Calculated distance to the site's neighbours and change in volume per atom of point defects in crystals that contain arsenic

Table contents: distance to the site's neighbours and change in volume per atom of 17 point defects in crystals that contain arsenic, from LDA calculations performed with GPAW.

| crystal | crystal structure | defect | mean distance to neighbours (Å) | change in volume (%) |
|---|---|---|---|---|
| AlIn2SbAs2 | Imm2 | 10% Te | 2.81 | 2.4 |
| AlIn5As6 | P3m1 | Pb-doped, cell of 36 atoms | 2.72 | 1.2 |
| In2AsP | P-4m2 | 6.25% Pb | 2.67 | 1.5 |
| Al3In2AsP4 | Imm2 | 25% Si | 2.53 | 1.9 |
| Ga3In3As5P | Pmm2 | 20% S | 2.53 | 0.5 |
| Al2In2As3P | R3m | Ge-doped, cell of 32 atoms | 2.52 | 0.8 |
| Ga2AsP | P-4m2 | 12.5% Hg | 2.49 | 2.1 |
| BeGeAs2 | R3m | Se-doped, cell of 28 atoms | 2.48 | 0.8 |
| Ga5InSb3As3 | P3m1 | Ge-doped, cell of 36 atoms | 2.42 | -1.3 |
| Ga5SbAs4 | R3m | Ge-doped, cell of 30 atoms | 2.41 | -0.5 |
| GaAlAs2 | Cm | 25% Si | 2.40 | -0.4 |
| Cd2AsBr | R3m | Ga-doped, cell of 28 atoms | 2.39 | -0.9 |
| Al3AsP2 | I-4m2 | Ge-doped, cell of 30 atoms | 2.38 | -0.1 |
| AlGa3As2P2 | Pm | 8.33% Si, +1.6% biaxial strain in the (001) plane | 2.34 | -0.6 |
| InAs | zinc blende | 12.5% B | 2.21 | -7.4 |
| AlBAs2 | R3m | C-doped, cell of 28 atoms | 1.57 | -5.0 |
| BAs | P6_3/mmc | C-doped, cell of 48 atoms | 1.55 | -0.3 |

In most cases the change in volume per atom is larger where the distance to the site's neighbours is larger. Compared with C-doped BAs, Ge-doped Ga5InSb3As3 has a larger distance to the site's neighbours (2.42 Å against 1.55 Å), while its change in volume per atom is smaller (-1.3 % against -0.3 %). The largest change in volume per atom is found for AlIn2SbAs2 with 10% Te, the smallest change in volume per atom for InAs with 12.5% B. For C-doped AlBAs2 and C-doped BAs, distance to the site's neighbours agrees closely (1.57 Å against 1.55 Å), but change in volume per atom does not (-5.0 % against -0.3 %).